Each of the 7 crystals of space group P6_3/mmc in the table was calculated with LDA using the unnamed code, and the columns give their density and lattice parameter c.

| crystal | density (g/cm³) | c (Å) |
|---|---|---|
| MnNiGe | 8.958 | 5.0896 |
| Mn3Ga | 8.926 | 4.0448 |
| Mn3Ir | 13.442 | 3.9621 |
| MnNiSn | 9.376 | 5.2751 |
| Mn3Sn | 9.228 | 4.1666 |
| MnGaNi | 8.755 | 4.9865 |
| MnNiSi | 7.357 | 4.9498 |

Of the crystals listed, MnNiSn has the largest lattice parameter c, 5.2751 Å, and Mn3Ir the smallest, 3.9621 Å. If the crystals are sorted by density, their lattice parameter c shows no clear pattern. In density, MnNiSn and Mn3Sn hardly differ (9.376 g/cm³ against 9.228 g/cm³). In lattice parameter c, however, they are well apart, at 5.2751 Å and 4.1666 Å. Taking the 4 crystals that contain nickel as one group and the rest as another, the mean lattice parameter c comes to 5.0753 Å and 4.0578 Å. Only one element differs between the members of the series MnNiSi 4.9498 Å, MnNiGe 5.0896 Å, MnNiSn 5.2751 Å, moving down a group, and the lattice parameter c increases throughout.